**Crystals that contain calcium: density and mean nearest-neighbour distance**

In this experiment 8 crystals that contain calcium were calculated with MACE-MPA-0 in MACE 0.3.16, and their density and mean nearest-neighbour distance are set out below. Unlike the other quantities, the mean atomic mass requires no calculation beyond the formula.

| crystal | density (g/cm³) | mean nearest-neighbour distance (Å) | mean atomic mass (u) |
|---|---|---|---|
| CaLi2Si (Heusler) | 1.885 | 2.86 | 20.5 |
| CaSi (Cmcm) | 2.398 | 2.77 | 34.1 |
| Ca4SbPO (Cmcm) | 3.206 | 2.63 | 47.0 |
| CaAl2Ge2 (P-3m1) | 3.647 | 2.65 | 47.9 |
| CaTe (rock salt) | 4.250 | 3.20 | 83.8 |
| CaTi2O4 (Cmcm) | 4.300 | 2.07 | 28.5 |
| Ba2SrCaNb2O9 (P-3m1) | 5.055 | 2.18 | 48.8 |
| CaLa2SiO6 (R-3) | 5.833 | 1.98 | 44.2 |

The largest mean nearest-neighbour distance belongs to CaTe (3.20 Å) and the smallest to CaLa2SiO6 (1.98 Å). On the whole, the density is lower where the mean nearest-neighbour distance is larger. A departure from this is found for CaTe and CaSi. Although the mean nearest-neighbour distance of CaTe is larger (3.20 Å versus 2.77 Å), its density is higher (4.250 g/cm³ versus 2.398 g/cm³).